PBEsol calculations in GPAW 26.7.0 give the lattice parameter a and density shown below for 10 crystals of space group P6_3/m. Mean atomic masses come directly from the formulas, not from the calculations.

\begin{tabular}{lrrr}
\hline
crystal & a (Å) & density (g/cm³) & mean atomic mass (u) \\
\hline
TlMo3Te3 & 9.39 & 8.34 & 125.00 \\
Nb3Te4 & 10.63 & 7.47 & 112.73 \\
InMo3Se3 & 8.74 & 7.16 & 91.37 \\
RbMo3Te3 & 9.80 & 6.61 & 108.02 \\
NaMo3Se3 & 8.60 & 6.37 & 78.25 \\
Ge3N4 & 8.09 & 5.18 & 39.13 \\
Nb3S4 & 9.52 & 5.15 & 58.14 \\
KMo3S3 & 8.72 & 4.85 & 60.45 \\
Sr3AlN3 & 7.55 & 4.18 & 47.41 \\
Fe2Se3O9 & 7.90 & 4.14 & 35.19 \\
\hline
\end{tabular}

Where the mean atomic mass is higher, the lattice parameter a is usually larger too. This does not hold for TlMo3Te3 and RbMo3Te3. Although TlMo3Te3 has the higher mean atomic mass (125.00 u against 108.02 u), its lattice parameter a of 9.39 Å is smaller than the 9.80 Å of RbMo3Te3. InMo3Se3 is another exception: its mean atomic mass is higher than that of Nb3S4 (91.37 u against 58.14 u), yet its lattice parameter a is smaller (8.74 Å against 9.52 Å). For the 3 entries that contain tellurium, the mean lattice parameter a comes to 9.94 Å, compared with 8.45 Å for the rest.